Each row of the table below is one of 10 crystals that contain tin. The columns give the formation energy and density of states near the Fermi level, which we calculated with vdW-DF-C09 in SIESTA.

| crystal | formation energy (eV/atom) | DOS within 0.2 eV of the Fermi level (states/eV per atom) |
|---|---|---|
| Sn5C3 (P-43m) | 0.96 | 0.237 |
| Cu3Ag3Sn2 (Pmm2) | 0.06 | 0.272 |
| SnAs (rock salt) | -0.13 | 0.317 |
| PtSn4 (Ccce) | -0.30 | 0.363 |
| AuPdSn8 (C222) | -0.21 | 0.402 |
| PdSn4 (Ccce) | -0.27 | 0.413 |
| AuSn4 (Ccce) | -0.11 | 0.433 |
| SnSb (rock salt) | -0.05 | 0.440 |
| Ti4Cr2AlSn (R-3m) | -0.16 | 0.507 |
| InSn4 (Ccce) | 0.03 | 0.528 |

We looked for a trend between the formation energy and the density of states near the Fermi level and did not find one in this table. The highest formation energy in the table belonged to Sn5C3, with 0.96 eV/atom, and the lowest to PtSn4, with -0.30 eV/atom.